# Comparing bulk modulus, Young's modulus and volume per atom among crystals that contain nitrogen

In this example we consider 7 crystals that contain nitrogen. For each of them the bulk modulus, Young's modulus and volume per atom were calculated at the LDA level using the unnamed plane-wave code, and the results are collected in the following table. As a rule, LDA slightly underestimates volumes compared with measurement. The densities are therefore slightly too high.

```
crystal             bulk modulus (GPa)  Young's modulus (GPa)  volume per atom (Å³)
Ga2InN3 (P3m1)                  176.57                 216.83                  12.3
YGa3N4 (Pm-3m)                  194.79                 271.73                  10.8
Y2ScAlN4 (R-3m)                 204.72                 305.25                  11.7
HfTiTaN3 (P-3m1)                324.83                 454.51                  10.2
TiNbN2 (C2/m)                   334.20                 457.45                   9.7
Mn6NiIrN2 (P4/mmm)              338.06                 474.12                   9.8
VN (rock salt)                  368.67                 487.75                   8.3
```

The volume per atom ranges from 8.3 Å³ for VN to 12.3 Å³ for Ga2InN3. In most cases, a crystal whose volume per atom is larger has a bulk modulus that is lower. The tendency does not hold for every pair. Compare Y2ScAlN4 and YGa3N4: Y2ScAlN4 has the larger volume per atom (11.7 Å³ against 10.8 Å³), while its bulk modulus is higher (204.72 GPa against 194.79 GPa).